**A table of electron affinity and ionisation energy for films that contain boron**

I calculated the electron affinity and ionisation energy of 11 films that contain boron with HSE06@PBE, using GPAW 26.7.0, and the values are collected below. All structures come from an earlier relaxation with PBE.

```
crystal,crystal structure,film,electron affinity (eV),ionisation energy (eV)
CsNa2BO3(100),Pmmn,5.9 Å,0.932,4.11
Ca3BN3(110),P4/mmm,10.1 Å,1.789,3.56
AlBN2(010),Cm,6.8 Å,2.405,5.46
YInB2N4(010),Cm,7.2 Å,2.852,5.04
AlBPN(11-20),P3m1,7.9 Å,3.183,5.64
LiGeBO4(100),I-4,11.4 Å,3.402,8.59
Al5B5As2N8(11-20),–,"7 Å, As at the surface",3.495,5.92
BN(110),–,"9 Å, B at the surface",3.808,7.58
Al3B2P5(100),Imm2,7.2 Å,4.289,5.97
NbBO4(110),I4_1/amd,6.7 Å,4.367,9.09
GaBPN(11-20),R3m,4.8 Å,4.453,5.82
```

The electron affinity and the ionisation energy tend to go together: a larger electron affinity mostly comes with a higher ionisation energy. Compared with LiGeBO4(100), GaBPN(11-20) has a larger electron affinity (4.453 eV against 3.402 eV) and still an ionisation energy that is lower (5.82 eV against 8.59 eV). Taking the 3 crystals that contain phosphorus separately, I get a mean electron affinity of 3.975 eV. The other crystals average 2.881 eV. The electron affinity hardly separates NbBO4(110) (4.367 eV) from GaBPN(11-20) (4.453 eV), but the ionisation energy does, at 9.09 eV and 5.82 eV. At the top of the range in electron affinity is GaBPN(11-20) with 4.453 eV, at the bottom CsNa2BO3(100) with 0.932 eV.